For 13 crystals that contain iron, the volume per atom and density given below were calculated with PET-OMat-S in UPET 0.3.1. The column of mean atomic mass is fixed by the composition and does not depend on the calculations.

```
crystal               volume per atom (Å³)  mean atomic mass (u)  density (g/cm³)
Fe5B2P (I4/mcm)                        9.5                  41.5             7.26
FeNiO2 (P4/mmm)                       10.0                  36.6             6.06
Cr2FeRuN (P4/mmm)                     10.8                  55.0             8.48
Fe3NiP2 (Pmn2_1)                      11.0                  48.0             7.22
Fe4C (P-43m)                          11.1                  47.1             7.04
Mn2FeCo3P3 (Amm2)                     11.2                  48.4             7.19
Fe3O4 (F-43m)                         11.2                  33.1             4.89
Fe2Co3Ni2Pt (Fmm2)                    11.7                  75.1            10.64
MnFeCo2Ni2Pt2 (Pmmm)                  12.5                  92.0            12.23
Sr2FeOsO6 (I4/mmm)                    12.5                  51.7             6.85
MnFePd3Pt3 (Amm2)                     14.9                 126.9            14.11
Fe2Te3Se (Pm)                         20.1                  95.6             7.90
KFeS2 (C2/c)                          24.1                  39.8             2.74
```

Ordered by density, the crystals fall roughly into the same order of mean atomic mass. Compared with Sr2FeOsO6, Fe5B2P has a higher density (7.26 g/cm³ against 6.85 g/cm³) but a lower mean atomic mass (41.5 u against 51.7 u), contrary to the trend. The volume per atom of Sr2FeOsO6 is 12.5 Å³, against 9.5 Å³ for Fe5B2P. This larger volume more than offsets the heavier atoms of Sr2FeOsO6, so Sr2FeOsO6 is the less dense of the two, density being mean atomic mass over volume per atom.